**Crystals that contain phosphorus: calculated shortest interatomic distance and volume per atom**

Here are the shortest interatomic distance and volume per atom I calculated for 16 crystals that contain phosphorus, using PBEsol as implemented in the unnamed plane-wave code. The mean atomic mass is listed only for reference, since it follows from the formula rather than from the calculations.

| crystal | structure | shortest distance (Å) | volume per atom (Å³) | mean atomic mass (u) |
|---|---|---|---|---|
| BaCd2P2 | P-3m1 | 2.638 | 24.7 | 84.82 |
| WP2 | Cmc2_1 | 2.161 | 14.5 | 81.93 |
| IrP3 | Im-3 | 2.246 | 16.1 | 71.29 |
| RuP | Pnma | 2.344 | 13.2 | 66.02 |
| CaCd2P2 | P-3m1 | 2.596 | 21.6 | 65.37 |
| MoP | CsCl type | 2.577 | 13.2 | 63.46 |
| LaFePO | P4/nmm | 2.203 | 15.8 | 60.43 |
| YP | zinc blende | 2.695 | 30.1 | 59.94 |
| YZnCuP2 | P3m1 | 2.357 | 17.2 | 55.96 |
| Co2P | P-62m | 2.129 | 10.3 | 49.61 |
| CoP | Pnma | 2.178 | 11.1 | 44.95 |
| NiP | Pbca | 2.220 | 12.2 | 44.83 |
| TiP | P6_3/mmc | 2.408 | 15.0 | 39.42 |
| CoP3 | Im-3 | 2.195 | 13.9 | 37.96 |
| Ca3P2 | Pm-3m | 2.621 | 28.8 | 36.44 |
| AlP | zinc blende | 2.369 | 20.5 | 28.98 |

The shortest interatomic distance follows the volume per atom fairly well, in the sense that crystals whose volume per atom is larger mostly have a larger shortest interatomic distance too. IrP3 and MoP go against the trend. With a volume per atom of 16.1 Å³, IrP3 lies above MoP at 13.2 Å³, while its shortest interatomic distance is smaller, at 2.246 Å against 2.577 Å. WP2 and NiP go against it too, since WP2 has the larger volume per atom (14.5 Å³ against 12.2 Å³) and yet its shortest interatomic distance is smaller than that of NiP (2.161 Å against 2.220 Å). If you separate out the 3 crystals that contain cobalt, their mean volume per atom is 11.8 Å³, against 18.7 Å³ for the remaining ones. Of all the crystals in the table, YP has the largest volume per atom, at 30.1 Å³, while Co2P has the smallest, at 10.3 Å³.